### Results for films that contain sulfur: electron affinity, ionisation energy and mean nearest-neighbour distance

This table holds the electron affinity, ionisation energy and mean nearest-neighbour distance of 14 films that contain sulfur. All values were computed in Quantum ESPRESSO at the PBEsol level.

| crystal | crystal structure | film | electron affinity (eV) | ionisation energy (eV) | mean nearest-neighbour distance (Å) |
|---|---|---|---|---|---|
| CaPbS2(11-20) | R-3m | 4.1 Å | 2.390 | 5.031 | 2.6550 |
| Zn2Cd3S5(010) | Cm | 7.9 Å | 4.132 | 6.004 | 2.3566 |
| Hg5SeS4(100) | I-4m2 | 4.2 Å | 4.323 | 5.423 | 2.4740 |
| MgS(001) | rock salt | 7.8 Å | 2.838 | 5.580 | 2.5434 |
| Sn2TeS(010) | Cm | 6.4 Å | 4.169 | 4.295 | 2.6797 |
| Zn3BeSeS3(11-20) | R3m | 3.8 Å | 3.100 | 6.206 | 2.1717 |
| AgPS3(010) | C2/m | 13.5 Å | 4.046 | 5.433 | 2.1254 |
| La2SO2(10-11) | P-3m1 | 12.4 Å | 2.013 | 4.860 | 2.4778 |
| Pb2SeS(110) | P4/mmm | 9.0 Å | 3.741 | 4.365 | 2.9112 |
| ZrTiS4(010) | P2_1/m | 5.5 Å | 5.644 | 6.140 | 2.3320 |
| PdSeS(010) | P2_1/c | 5.8 Å | 4.681 | 5.212 | 2.2619 |
| Zn3Hg2SeS4(010) | Imm2 | 7.9 Å | 4.407 | 5.323 | 2.3384 |
| Rb2S3(100) | Cmc2_1 | 7.4 Å | 2.829 | 4.473 | 2.5386 |
| CdZnS2(110) | I-42d | 6.0 Å | 3.918 | 5.950 | 2.3153 |

The largest mean nearest-neighbour distance in the set belongs to Pb2SeS(110) at 2.9112 Å, the smallest to AgPS3(010) at 2.1254 Å. Sorting by ionisation energy roughly sorts by mean nearest-neighbour distance as well, but in the opposite direction. Zn2Cd3S5(010) and PdSeS(010) go the other way. Although the ionisation energy of Zn2Cd3S5(010) is higher (6.004 eV versus 5.212 eV), its mean nearest-neighbour distance of 2.3566 Å is larger than the 2.2619 Å found for PdSeS(010).